**Calculated Young's modulus, maximum zone-centre phonon frequency without LO shift and transverse speed of sound of crystals of space group P4/nmm**

We calculated the Young's modulus, maximum zone-centre phonon frequency without LO shift and transverse speed of sound of 14 crystals of space group P4/nmm. The method was PBEsol, and the program was the unnamed code. The results are in the table. The mean atomic mass in the table followed directly from each formula.

\begin{tabular}{lrrrr}
\hline
crystal & Young's modulus (GPa) & mean atomic mass (u) & max. phonon at Γ, no LO shift (cm⁻¹) & transverse speed of sound (km/s) \\
\hline
ZrVN & 350.92 & 52.1 & 522.85 & 4.504 \\
NbRuN & 397.63 & 69.3 & 580.64 & 3.976 \\
TaVN & 421.64 & 82.0 & 566.60 & 3.726 \\
CaPdBN & 182.86 & 42.8 & 1347.45 & 3.652 \\
ZrCoGe2 & 215.34 & 73.9 & 312.22 & 3.320 \\
TiCuMo & 223.42 & 69.1 & 284.58 & 3.257 \\
ZrNiGe2 & 197.16 & 73.8 & 271.87 & 3.179 \\
HfNbN & 288.75 & 95.1 & 548.81 & 3.132 \\
ZrPtGe2 & 200.05 & 107.9 & 228.61 & 2.733 \\
MnZnGe & 139.08 & 64.3 & 284.64 & 2.647 \\
KLaHfO4 & 114.24 & 60.1 & 748.73 & 2.614 \\
V2Pd & 147.76 & 69.4 & 329.43 & 2.507 \\
NaZnGe & 51.13 & 53.7 & 195.54 & 2.115 \\
BaZnPdSb2 & 71.16 & 110.5 & 171.75 & 1.890 \\
\hline
\end{tabular}

TaVN had the highest Young's modulus in the table, 421.64 GPa. NaZnGe had the lowest, 51.13 GPa. Young's modulus and transverse speed of sound tended to rise together. A higher Young's modulus usually came with a higher transverse speed of sound. Compare HfNbN with CaPdBN. The Young's modulus of HfNbN was 288.75 GPa, that of CaPdBN was 182.86 GPa. The transverse speed of sound came to 3.132 km/s and 3.652 km/s. So the transverse speed of sound of HfNbN was lower, against the tendency. The same happened with TaVN and ZrVN. TaVN had a higher Young's modulus (421.64 GPa for TaVN, 350.92 GPa for ZrVN). But its transverse speed of sound was lower, at 3.726 km/s compared with 4.504 km/s. The mean Young's modulus was 328.36 GPa for the 5 crystals that contain nitrogen. It was 151.04 GPa for all other crystals.